# Crystals of space group R-3m that contain nitrogen: lattice parameter a and band gap

This record gives calculated lattice parameter a and band gap for 9 crystals of space group R-3m that contain nitrogen. The calculations were run in VASP with LAK.

| crystal | a (Å) | band gap (eV) |
|---|---|---|
| TiVN2 | 2.9818 | 0.00 |
| Sc2Hf2InN5 | 3.2446 | 0.49 |
| Ba2NCl | 4.1480 | 1.28 |
| ScGaN2 | 3.1358 | 2.08 |
| Sr2NCl | 3.9183 | 2.22 |
| Li4IN | 3.8959 | 2.37 |
| Li4BrN | 3.7243 | 2.45 |
| Ca2NCl | 3.6713 | 2.85 |
| GaAlN2 | 2.9317 | 3.31 |

Of all entries, Ba2NCl had the largest lattice parameter a (4.1480 Å) and GaAlN2 the smallest (2.9317 Å). The lattice parameter a did not follow the band gap in any evident way. A mean lattice parameter a of 3.9125 Å was found for the 3 crystals that contain chlorine, compared with 3.3190 Å for the remainder.